**Results for the density of states near the Fermi level, density and lattice parameter a of crystals of the CsCl type that contain nickel**

The table lists the density of states near the Fermi level, density and lattice parameter a of 8 crystals of the CsCl type that contain nickel, calculated with PBEsol in CP2K 2026.2.

<table>
<tr><th>crystal</th><th>DOS within 0.2 eV of the Fermi level (states/eV per atom)</th><th>density (g/cm³)</th><th>a (Å)</th></tr>
<tr><td>NiPt</td><td>1.69</td><td>16.418</td><td>2.950</td></tr>
<tr><td>TiNi</td><td>1.35</td><td>6.736</td><td>2.973</td></tr>
<tr><td>ScNi</td><td>0.67</td><td>5.675</td><td>3.119</td></tr>
<tr><td>YNi</td><td>0.64</td><td>6.597</td><td>3.337</td></tr>
<tr><td>ZnNi</td><td>0.58</td><td>8.936</td><td>2.846</td></tr>
<tr><td>GaNi</td><td>0.44</td><td>8.944</td><td>2.878</td></tr>
<tr><td>AlNi</td><td>0.42</td><td>6.016</td><td>2.870</td></tr>
<tr><td>NiSi</td><td>0.30</td><td>6.469</td><td>2.814</td></tr>
</table>

Crystals with a higher density of states near the Fermi level mostly showed a larger lattice parameter a as well. The tendency did not hold for NiPt compared with YNi: with a higher density of states near the Fermi level (1.69 states/eV per atom against 0.64 states/eV per atom), NiPt had a smaller lattice parameter a, 2.950 Å against 3.337 Å.